Formation energy and band gap for a set of crystals of space group C2

Below are formation energy and band gap of 12 crystals of space group C2, calculated with PBE using Quantum ESPRESSO.

| crystal | formation energy (eV/atom) | band gap (eV) |
|---|---|---|
| Zr3Hf5Si8 | -0.860 | 0.00 |
| Sc2Al2GaInN6 | -0.872 | 1.78 |
| Au4Br2N3Cl | 0.847 | 0.00 |
| LiScAs2O7 | -1.876 | 3.44 |
| Ge3Se2O4 | -1.035 | 1.02 |
| Sn3Se2O4 | -0.903 | 0.74 |
| Ge3SeS5 | -0.326 | 2.01 |
| Zn2GeO3 | -1.240 | 1.99 |
| Zr7HfSi8 | -0.930 | 0.00 |
| LuScSi2O7 | -3.204 | 4.68 |
| Si3Se2O4 | -1.854 | 2.52 |
| Sr5Zr3Si8 | -0.393 | 0.00 |

As a rule, the entries with a higher formation energy are those with a smaller band gap. Compare Ge3SeS5 with Zr7HfSi8. Ge3SeS5 has the higher formation energy, -0.326 eV/atom against -0.930 eV/atom, and still its band gap of 2.01 eV is larger than the 0.00 eV of Zr7HfSi8.

Whether each of these crystals can be made is not settled by such calculations, and some of them exist only on paper.